This entry records band gap and formation energy for 13 crystals of space group P-42m. None of the values are measured: each comes from a PBEsol calculation in VASP.

```
crystal	band gap (eV)	formation energy (eV/atom)
Si5SnC2	0.00	0.36
Zn2CdP2	0.00	0.09
Hf2TiMoO8	0.00	-3.02
Mg2CdCu3P4	0.00	-0.09
AlGaIn6Se8	0.00	-0.48
AlGa2SbN4	0.00	-0.28
InAgO	0.00	-0.24
GeSnPb6	0.00	0.29
ZrHf3Se8	0.31	-1.06
SrLiAlIn2P4	0.65	-0.45
LiNbAg2S4	1.48	-0.70
ZrTi3O8	2.43	-3.17
ZrHf2GeO8	3.95	-3.19
```

Taken across the table, the crystals with the larger band gap mostly show the lower formation energy. Compare SrLiAlIn2P4 and Hf2TiMoO8. Although SrLiAlIn2P4 has the larger band gap (0.65 eV, with 0.00 eV for Hf2TiMoO8), its formation energy is higher, at -0.45 eV/atom against -3.02 eV/atom. For formation energy, the extremes are Si5SnC2 at 0.36 eV/atom and ZrHf2GeO8 at -3.19 eV/atom, the former being the highest and the latter the lowest in the set. Splitting the table, the 4 crystals that contain oxygen average -2.40 eV/atom in formation energy, and the rest average -0.26 eV/atom.